Calculations with PBE in GPAW yield the volume per atom and Fermi velocity of 14 crystals that contain gallium, which the table collects. The mean atomic mass is not a result of the calculations but follows directly from the formula.

| crystal | structure | volume per atom (Å³) | mean Fermi velocity (×10⁵ m/s) | mean atomic mass (u) |
|---|---|---|---|---|
| GaNi2Ru | Heusler | 12.57 | 1.621 | 72 |
| TiGaNiCu | P4mm | 13.77 | 3.573 | 60 |
| V3Ga | Cmmm | 13.96 | 2.724 | 56 |
| LiGa2Ru | Heusler | 13.98 | 6.914 | 62 |
| TiGaRu2 | P4/mmm | 14.17 | 3.833 | 80 |
| Li2GaPd | F-43m | 14.27 | 8.438 | 48 |
| TiZnGa2 | P4/mmm | 15.35 | 6.415 | 63 |
| AlGaAu | half-Heusler | 19.06 | 11.151 | 98 |
| LaGa2 | P6/mmm | 24.30 | 4.774 | 93 |
| NbGaTe2 | P-3m1 | 25.19 | 3.622 | 104 |
| GaTe | rock salt | 25.68 | 10.973 | 99 |
| GaInSb2 | R-3m | 26.47 | 8.760 | 107 |
| GaInBi2 | P4/mmm | 28.02 | 9.401 | 151 |
| GaInBi2 | R-3m | 29.11 | 9.124 | 151 |

In most cases, where the mean atomic mass is higher, the volume per atom is larger too. GaNi2Ru and Li2GaPd depart from this pattern. The mean atomic mass is higher for GaNi2Ru (72 u) than for Li2GaPd (48 u), yet the volume per atom of GaNi2Ru, at 12.57 Å³, is smaller than the 14.27 Å³ found for Li2GaPd.